## Crystals that contain carbon: net spin moment per atom and degree of spin polarisation near the Fermi level

For 13 crystals that contain carbon, the table gives the net spin moment per atom and degree of spin polarisation near the Fermi level as calculated with revPBE in SIESTA 5.4.2. Structures were not relaxed with the method used here but earlier, with PBE.

| crystal | net moment per atom (μB) | degree of spin polarisation (%) |
|---|---|---|
| Mn6Co2CN (P4/mmm) | 1.9 | 45 |
| Mn6Hg2CN (P4/mmm) | 1.9 | 39 |
| Mn6Cd2CN (P4/mmm) | 1.9 | 36 |
| Mg2Mn6CN (P4/mmm) | 1.2 | 34 |
| Mn3Zn2Cr3C2 (P-4m2) | 1.2 | 1 |
| Mn3Zn2Cr3C2 (P4mm) | 1.2 | 17 |
| Cr2FeSnC (P4/mmm) | 0.8 | 41 |
| FeCo2SnC (P4/mmm) | 0.5 | 4 |
| CrMoCN (R3m) | 0.3 | 6 |
| FeRe2SnC (P4/mmm) | 0.3 | 28 |
| VInSnC (P3m1) | 0.3 | 23 |
| CuHgC2O6 (R-3) | 0.1 | 99 |
| VGaSnC (P3m1) | 0.1 | 24 |

Sorting by degree of spin polarisation near the Fermi level does not bring the net spin moment per atom into any recognisable order for this set. At the top of the range of degree of spin polarisation near the Fermi level is CuHgC2O6 with 99 %. At the bottom is Mn3Zn2Cr3C2 (P-4m2) with 1 %.